For 6 elemental crystals I computed the heat capacity at 300 K, isotopically pure lattice thermal conductivity at 300 K, Poisson's ratio and longitudinal speed of sound with PBEsol in VASP 6.6.1. The table gives the results.

| crystal | structure | isobaric heat capacity at 300 K (J/(K·mol of atoms)) | lattice thermal conductivity at 300 K, single isotopes (W/(m K)) | Poisson's ratio | longitudinal speed of sound (km/s) |
|---|---|---|---|---|---|
| Sn | P6_3/mmc | 24.24 | 15.8 | 0.276 | 3.57 |
| Sn | diamond | 24.26 | 19.0 | 0.276 | 3.56 |
| Ge | P6_3/mmc | 23.20 | 46.5 | 0.215 | 4.90 |
| Ge | diamond | 23.25 | 57.8 | 0.212 | 4.99 |
| C | P6_3/mmc | 6.33 | 2329.6 | 0.076 | 18.12 |
| C | diamond | 6.30 | 3265.0 | 0.080 | 18.02 |

As a tendency, the crystals whose isotopically pure lattice thermal conductivity at 300 K is higher have a lower Poisson's ratio. Compared with C (P6_3/mmc), C (diamond) has a higher isotopically pure lattice thermal conductivity at 300 K (3265.0 W/(m K) against 2329.6 W/(m K)) and still a Poisson's ratio that is higher (0.080 against 0.076). Of all entries, C (diamond) shows the highest isotopically pure lattice thermal conductivity at 300 K, at 3265.0 W/(m K), while the lowest isotopically pure lattice thermal conductivity at 300 K belongs to Sn (P6_3/mmc), at 15.8 W/(m K).